### Density, formation energy and volume per atom of crystals of space group Pm

For this table I ran the unnamed code with r2SCAN on 6 crystals of space group Pm and took their density, formation energy and volume per atom from the output. The mean atomic mass I list is simply worked out from the formula of each crystal.

| crystal | density (g/cm³) | mean atomic mass (u) | formation energy (eV/atom) | volume per atom (Å³) |
|---|---|---|---|---|
| Ni2PdPtSi3Ge | 8.7 | 72.0 | -0.48 | 13.79 |
| CoNiCuGe2 | 8.5 | 65.3 | -0.12 | 12.69 |
| HfTi3Si3Ge | 6.4 | 59.9 | -0.76 | 15.61 |
| Ge2SnN4 | 5.6 | 45.7 | 0.04 | 13.60 |
| Si7Pb | 3.8 | 50.5 | 0.17 | 22.11 |
| RbKBa3Sr3 | 2.5 | 99.9 | 0.12 | 66.28 |

The formation energy ranges from -0.76 eV/atom for HfTi3Si3Ge up to 0.17 eV/atom for Si7Pb. I see a general trend: a higher density usually comes with a lower formation energy. Compare Ni2PdPtSi3Ge with HfTi3Si3Ge. The density of Ni2PdPtSi3Ge is 8.7 g/cm³, that of HfTi3Si3Ge 6.4 g/cm³, but the formation energy of Ni2PdPtSi3Ge, -0.48 eV/atom, is higher than that of HfTi3Si3Ge, -0.76 eV/atom. Split by whether they contain silicon, the crystals give mean formation energies of -0.36 eV/atom (those 3) and 0.01 eV/atom (the rest).